## Calculated effective hole mass, minimum direct gap and effective electron mass of crystals that contain silicon

I used GPAW 26.7.0 with PBE+D3 to calculate the effective hole mass, minimum direct gap and effective electron mass of 7 crystals that contain silicon, and the table lists the results. All structures had first been relaxed using PBEsol. The mean atomic mass follows directly from the formula and does not depend on the calculations.

```json
[
  {"crystal": "Si3CO8 (C2)", "hole mass (mₑ)": 2.2, "minimum direct gap (eV)": 6.04, "electron mass (mₑ)": 0.650, "mean atomic mass (u)": 18.7},
  {"crystal": "Si2N2O (Cmc2_1)", "hole mass (mₑ)": 2.4, "minimum direct gap (eV)": 5.07, "electron mass (mₑ)": 0.460, "mean atomic mass (u)": 20.0},
  {"crystal": "Si3GeO8 (C2)", "hole mass (mₑ)": 2.4, "minimum direct gap (eV)": 4.85, "electron mass (mₑ)": 0.596, "mean atomic mass (u)": 23.7},
  {"crystal": "Si3N4 (P6_3/m)", "hole mass (mₑ)": 1.0, "minimum direct gap (eV)": 4.44, "electron mass (mₑ)": 0.501, "mean atomic mass (u)": 20.0},
  {"crystal": "Si3GeO8 (C2/m)", "hole mass (mₑ)": 1.3, "minimum direct gap (eV)": 3.92, "electron mass (mₑ)": 0.445, "mean atomic mass (u)": 23.7},
  {"crystal": "SiSnSe4 (C2)", "hole mass (mₑ)": 1.0, "minimum direct gap (eV)": 1.01, "electron mass (mₑ)": 0.389, "mean atomic mass (u)": 77.1},
  {"crystal": "ZnSiN2 (P3m1)", "hole mass (mₑ)": 0.7, "minimum direct gap (eV)": 0.77, "electron mass (mₑ)": 0.239, "mean atomic mass (u)": 30.4}
]
```

The effective electron mass is largest for Si3CO8 and smallest for ZnSiN2, with values of 0.650 mₑ and 0.239 mₑ. As a tendency, the effective electron mass and the minimum direct gap rise together: the crystals whose effective electron mass is larger are mostly those whose minimum direct gap is larger. The tendency does not hold for Si3GeO8 (C2) and Si2N2O. The effective electron mass is 0.596 mₑ for Si3GeO8 (C2) and 0.460 mₑ for Si2N2O, so it is larger for Si3GeO8 (C2), whereas the minimum direct gap of Si3GeO8 (C2) (4.85 eV) is smaller than that of Si2N2O (5.07 eV).